# Calculated longitudinal speed of sound, Debye temperature and formation energy of crystals that contain indium

In the table that follows, 10 crystals that contain indium are listed together with their longitudinal speed of sound, Debye temperature and formation energy. These values were not measured but calculated, with SevenNet-0 in SevenNet 0.13.0.

<table>
<tr><th>crystal</th><th>structure</th><th>longitudinal speed of sound (km/s)</th><th>elastic Debye temperature (K)</th><th>formation energy (eV/atom)</th></tr>
<tr><td>Li2ScInO4</td><td>I-4m2</td><td>6.061</td><td>511</td><td>−2.3746</td></tr>
<tr><td>AlInGeSnO6</td><td>R3</td><td>5.540</td><td>389</td><td>−1.7802</td></tr>
<tr><td>GaInBi2O6</td><td>P-6m2</td><td>4.919</td><td>301</td><td>−1.4430</td></tr>
<tr><td>Sr3CaIn2Pd4</td><td>P1</td><td>3.252</td><td>166</td><td>−0.6777</td></tr>
<tr><td>In8As5P3</td><td>Pm</td><td>3.799</td><td>218</td><td>−0.2221</td></tr>
<tr><td>AlGa3InSb5</td><td>Imm2</td><td>3.469</td><td>181</td><td>−0.1402</td></tr>
<tr><td>MnAlInCu</td><td>P4mm</td><td>3.944</td><td>215</td><td>−0.0694</td></tr>
<tr><td>InAg3</td><td>Cu3Au type</td><td>3.150</td><td>141</td><td>−0.0500</td></tr>
<tr><td>InNi2CuBi</td><td>P3m1</td><td>3.130</td><td>166</td><td>0.0065</td></tr>
<tr><td>InN</td><td>wurtzite</td><td>5.168</td><td>354</td><td>0.0418</td></tr>
</table>

Among the crystals of the table, Li2ScInO4 had the highest Debye temperature, at 511 K, and InAg3 the lowest, at 141 K. Where the longitudinal speed of sound was higher, the Debye temperature was mostly higher too. One exception was MnAlInCu: its longitudinal speed of sound was higher than that of In8As5P3 (3.944 km/s against 3.799 km/s), yet its Debye temperature, 215 K, was lower than the 218 K of In8As5P3.